We calculated the minimum direct gap, electron affinity and ionisation energy of 9 films with (010) faces that contain oxygen with PBEsol, using SIESTA 5.4.2. The values are collected below.

| crystal | crystal structure | film | minimum direct gap (eV) | electron affinity (eV) | ionisation energy (eV) |
|---|---|---|---|---|---|
| SiSnSeO3(010) | – | 9 Å, Se at the surface | 0.8 | 4.84 | 5.512 |
| Na2SO4(010) | Fddd | 12.2 Å | 4.5 | 1.70 | 6.196 |
| LaTaO4(010) | C2/c | 17.1 Å | 3.7 | 2.97 | 6.631 |
| HfO2(010) | P2_12_12 | 10.3 Å | 3.0 | 1.12 | 4.014 |
| NaHO(010) | P2_1/m | 8.4 Å | 3.1 | 0.98 | 3.956 |
| Ta2O5(010) | Cmmm | 19.5 Å | 1.9 | 4.62 | 5.393 |
| Ba2LaNbO6(010) | C2/m | 12.1 Å | 3.0 | 1.73 | 4.705 |
| Bi2O3(010) | P2_1/c | 16.2 Å | 2.0 | 3.13 | 4.957 |
| Sn3PbO8(010) | Cmmm | 6.8 Å | 0.6 | 7.00 | 7.606 |

There is a general tendency for the electron affinity to be smaller in crystals where the minimum direct gap is larger. LaTaO4(010) goes against this tendency. Its minimum direct gap is larger than that of HfO2(010) (3.7 eV against 3.0 eV), yet its electron affinity is larger (2.97 eV against 1.12 eV). The largest minimum direct gap in the table belongs to Na2SO4(010) (4.5 eV), the smallest to Sn3PbO8(010) (0.6 eV).